In the following table you will find 9 films that contain cadmium together with their minimum direct gap, electron affinity and ionisation energy. All of these numbers were calculated with PBE in GPAW.

| crystal | crystal structure | film | minimum direct gap (eV) | electron affinity (eV) | ionisation energy (eV) |
|---|---|---|---|---|---|
| CdSnS3(11-20) | R-3 | 9.9 Å | 1.263 | 5.180 | 6.41 |
| Cd3Se2S(100) | Imm2 | 4.3 Å | 2.155 | 3.670 | 5.83 |
| MgCdTe2(11-20) | R3m | 11.6 Å | 1.740 | 3.794 | 5.53 |
| SrCdGeTe4(100) | – | 13 Å, Te at the surface | 0.631 | 4.790 | 5.42 |
| CdTe(10-10) | wurtzite | 8.1 Å | 1.385 | 3.942 | 5.33 |
| Zn2CdTe3(11-20) | P3m1 | 6.7 Å | 1.632 | 3.658 | 5.29 |
| BeCdHgTe3(11-20) | P3m1 | 6.7 Å | 1.372 | 3.899 | 5.27 |
| ZnCdHgTe3(010) | Cm | 6.9 Å | 1.289 | 3.833 | 5.12 |
| CdSe2(001) | Pa-3 | 13.5 Å | 0.856 | 4.346 | 4.96 |

The electron affinity ranges from 3.658 eV for Zn2CdTe3(11-20) to 5.180 eV for CdSnS3(11-20). On the whole, the minimum direct gap is smaller where the electron affinity is larger, though not in every case. Compare CdTe(10-10) with ZnCdHgTe3(010). Although CdTe(10-10) has the larger electron affinity, 3.942 eV against 3.833 eV, its minimum direct gap of 1.385 eV is larger than that of ZnCdHgTe3(010), 1.289 eV.